Calculated change in volume per atom, substitution energy and distance to the site's neighbours for point defects in crystals that contain sulfur

This table covers 12 point defects in crystals that contain sulfur. For each, the change in volume per atom, substitution energy and distance to the site's neighbours were computed with SevenNet-l3i5+D3(BJ). SevenNet was used.

```
crystal,crystal structure,defect,change in volume (%),substitution energy (eV),mean distance to neighbours (Å)
ZnCdSeS,R3m,"Al-doped, cell of 32 atoms",0.584,-0.4,2.33
CuInS2,I-42d,"Zn-doped, cell of 32 atoms",0.898,-0.4,2.35
CdHgS2,P-4m2,"Au-doped, cell of 32 atoms",-0.331,2.0,2.50
Mo2Se3S,P3m1,"W-doped, cell of 24 atoms",-0.031,0.4,2.53
MoS2,P6_3/mmc,"As-doped, +0.75% biaxial strain in the (0001) plane, cell of 24 atoms",0.201,1.4,2.54
Ga4Se3S,P3m1,"Hg-doped, cell of 32 atoms",1.668,1.3,2.55
Ga4Te2SeS,P3m1,"Zn-doped, cell of 32 atoms",0.079,0.5,2.56
GaIn3S4,P3m1,"Cd-doped, cell of 32 atoms",-0.092,0.7,2.60
ZnCd3S4,P3m1,"Sb-doped, −2.4% biaxial strain in the (0001) plane, cell of 32 atoms",0.966,2.0,2.64
Y2CS,R-3m,"Si-doped, cell of 28 atoms",2.947,0.6,2.71
SbSI,Pnma,"Sn-doped, cell of 24 atoms",-0.482,-0.2,2.72
Sb4AsPS4,Cm,"Cl-doped, cell of 30 atoms",1.229,-0.5,2.90
```

The distance to the site's neighbours and the change in volume per atom are not related in any clear way here. A close pair in distance to the site's neighbours is formed by Hg-doped Ga4Se3S and Zn-doped Ga4Te2SeS, with 2.55 Å and 2.56 Å. In change in volume per atom they are clearly apart: 1.668 % and 0.079 %.

The defects carry no charge. Energies are stated for exchange of atoms with the pure elements.